Calculated density and band gap of crystals that contain oxygen

The table lists 15 crystals that contain oxygen with their density and band gap, calculated with WC in SIESTA. Values of mean atomic mass follow directly from the chemical formula.

<table>
<tr><th>crystal</th><th>density (g/cm³)</th><th>mean atomic mass (u)</th><th>band gap (eV)</th></tr>
<tr><td>SiO2 (Ima2)</td><td>1.925</td><td>20.0</td><td>6.53</td></tr>
<tr><td>LiAlGeO4 (I-4)</td><td>3.280</td><td>24.4</td><td>3.82</td></tr>
<tr><td>SrHfO3 (P4/mbm)</td><td>7.682</td><td>62.8</td><td>3.59</td></tr>
<tr><td>NaReO4 (I4_1/a)</td><td>5.505</td><td>45.5</td><td>3.51</td></tr>
<tr><td>HfTiO4 (Pmc2_1)</td><td>4.510</td><td>48.4</td><td>2.87</td></tr>
<tr><td>ZrTiO4 (Pmc2_1)</td><td>3.118</td><td>33.8</td><td>2.85</td></tr>
<tr><td>ScAlO3 (I4/mcm)</td><td>4.244</td><td>24.0</td><td>2.70</td></tr>
<tr><td>ZrTiPb2O6 (R3m)</td><td>8.111</td><td>64.9</td><td>2.49</td></tr>
<tr><td>NaNbO3 (R3c)</td><td>4.529</td><td>32.8</td><td>2.37</td></tr>
<tr><td>K5AuI2O2 (Pbam)</td><td>4.128</td><td>67.8</td><td>2.09</td></tr>
<tr><td>LiSbSeO (R3m)</td><td>5.341</td><td>55.9</td><td>1.29</td></tr>
<tr><td>AgO2 (Fd-3m)</td><td>5.174</td><td>46.6</td><td>0.00</td></tr>
<tr><td>RbO (rock salt)</td><td>3.852</td><td>50.7</td><td>0.00</td></tr>
<tr><td>TiMnPb2O6 (P4/mmm)</td><td>8.691</td><td>61.3</td><td>0.00</td></tr>
<tr><td>TiTaPb2O6 (P4/mmm)</td><td>9.627</td><td>73.9</td><td>0.00</td></tr>
</table>

As a rule, the mean atomic mass rises with the density in this table. Against the tendency, the mean atomic mass of NaReO4 is lower than that of K5AuI2O2 (45.5 u against 67.8 u), although NaReO4 has the higher density (5.505 g/cm³ against 4.128 g/cm³). The volume per atom of K5AuI2O2 is 27.3 Å³, that of NaReO4 is 13.7 Å³. Since density is the mean atomic mass divided by this volume, the greater room taken by the atoms of K5AuI2O2 makes it the less dense crystal, although its atoms are heavier.

Band gaps from WC are, as a rule, smaller than the measured gaps.